# Table of band gaps for crystals of four elements

The band gaps of 10 crystals of four elements were calculated with AM05, using Quantum ESPRESSO 7.5, and are given in the table. Before these runs, each structure was relaxed with PBEsol. Mean atomic mass is taken from the formula alone.

```json
[
  {"crystal": "LuAlGa2O6 (R3)", "band gap (eV)": 3.6, "mean atomic mass (u)": 44},
  {"crystal": "TaVIn2O8 (Amm2)", "band gap (eV)": 3.3, "mean atomic mass (u)": 49},
  {"crystal": "LaYTa2O8 (C2)", "band gap (eV)": 3.9, "mean atomic mass (u)": 60},
  {"crystal": "Hg2Pb3SeS4 (R3m)", "band gap (eV)": 0.0, "mean atomic mass (u)": 123},
  {"crystal": "La4Se3SO4 (Cm)", "band gap (eV)": 0.6, "mean atomic mass (u)": 74},
  {"crystal": "ZrTaWC3 (P-3m1)", "band gap (eV)": 0.0, "mean atomic mass (u)": 82},
  {"crystal": "Zn2CdSeS2 (I-4m2)", "band gap (eV)": 1.3, "mean atomic mass (u)": 64},
  {"crystal": "HfSi4GeN8 (P1)", "band gap (eV)": 2.4, "mean atomic mass (u)": 34},
  {"crystal": "IrRuSiGe (P4mm)", "band gap (eV)": 0.0, "mean atomic mass (u)": 99},
  {"crystal": "BeSiCO (I2_12_12_1)", "band gap (eV)": 1.2, "mean atomic mass (u)": 16}
]
```

For the 5 crystals that contain oxygen, mean band gap is 2.5 eV. For all others it is 0.7 eV. On the whole, band gap runs against mean atomic mass: the higher the mean atomic mass, the smaller the band gap, with exceptions. LaYTa2O8 and BeSiCO go against this: LaYTa2O8 has the higher mean atomic mass (60 u against 16 u) but the larger band gap (3.9 eV against 1.2 eV).